## Surface energy and mean nearest-neighbour distance of films that contain rhodium

This screening covered 11 films that contain rhodium. Their surface energy and mean nearest-neighbour distance were computed with PET-OMat-S in UPET and are collected in the table.

```
crystal          crystal structure    film  surface energy (J/m²)  mean nearest-neighbour distance (Å)
RhPb2(101)                  I4/mcm  11.0 Å                  0.528                                 2.82
RhPb(10-10)                 P6/mmm  18.0 Å                  0.824                                 2.79
HfRh3(111)              Cu3Au type   6.7 Å                  1.988                                 2.73
MnRh2Sn(110)               Heusler   8.8 Å                  1.351                                 2.65
RhRu5(100)                    C2/m   6.5 Å                  2.553                                 2.63
Al2RhRu(110)                P4/mmm  10.5 Å                  2.049                                 2.57
CoRh(10-10)              NiAs type   6.8 Å                  2.003                                 2.52
Al2CoRh(110)                P4/mmm   6.2 Å                  1.911                                 2.48
Co2RhRu2(11-20)                R3m   6.5 Å                  2.445                                 2.48
Al4CoRh(11-20)                R-3m   8.1 Å                  1.371                                 2.41
MnRhS4(010)                 P2_1/c   5.5 Å                  0.745                                 2.21
```

RhRu5(100) has the highest surface energy in the set, at 2.553 J/m², while the lowest surface energy belongs to RhPb2(101), at 0.528 J/m². We see no consistent pattern linking surface energy to mean nearest-neighbour distance among these crystals.